Table of densities of states near the Fermi level, crystals that contain ruthenium

The table below lists densities of states near the Fermi level for 8 crystals that contain ruthenium, calculated with PBE in VASP 6.6.1. The mean atomic mass is not a calculated result. It follows directly from the formula.

```
crystal,structure,mean atomic mass (u),DOS within 0.2 eV of the Fermi level (states/eV per atom)
Co2RuSi6,P-3m1,43,0.370
NiRhRu2,P3m1,91,1.270
LuRu2Si2,I4/mmm,87,0.512
Zn4CuRu,P6/mmm,71,0.428
LiTlRu2,I4/mmm,103,1.119
Ni2RuMo3Si3,P3m1,66,0.309
Zr2RuN3,P-3m1,54,0.347
TiNiRuW,F-43m,98,1.156
```

Of all entries, NiRhRu2 has the highest density of states near the Fermi level, at 1.270 states/eV per atom. Ni2RuMo3Si3 has the lowest, at 0.309 states/eV per atom. There is a positive tendency between density of states near the Fermi level and mean atomic mass. Where the density of states near the Fermi level is higher, the mean atomic mass is mostly higher too. Compare Co2RuSi6 with Ni2RuMo3Si3: density of states near the Fermi level 0.370 states/eV per atom against 0.309 states/eV per atom, so Co2RuSi6 has the higher density of states near the Fermi level. Its mean atomic mass, 43 u, is still lower than the 66 u of Ni2RuMo3Si3.